Band gap and density in crystals of space group Amm2 that contain fluorine

Here are 9 crystals of space group Amm2 that contain fluorine, each with its band gap and density. None of these numbers is measured. They come from PBEsol calculations that I ran in VASP.

```
crystal    band gap (eV)  density (g/cm³)
TlSbF8               1.4              5.8
TaTlF8               1.6              6.5
VTlF8                1.6              5.0
SnPbPF               0.0              7.0
NaLiB2F8             8.1              2.5
Mg3CdH5F3            2.6              3.1
NbSe2F               0.0              4.2
Mg3CdF8              4.8              3.9
NbTlF8               1.7              5.4
```

As a rule of thumb, the band gap and the density pull in opposite directions here: where the band gap is larger, the density tends to be lower. TaTlF8 and NbSe2F break the pattern. With 1.6 eV, TaTlF8 has the larger band gap (against 0.0 eV for NbSe2F), while its density of 6.5 g/cm³ is higher than the 4.2 g/cm³ of NbSe2F. The 4 crystals that contain thallium average 5.7 g/cm³ in density. The remaining ones average 4.1 g/cm³.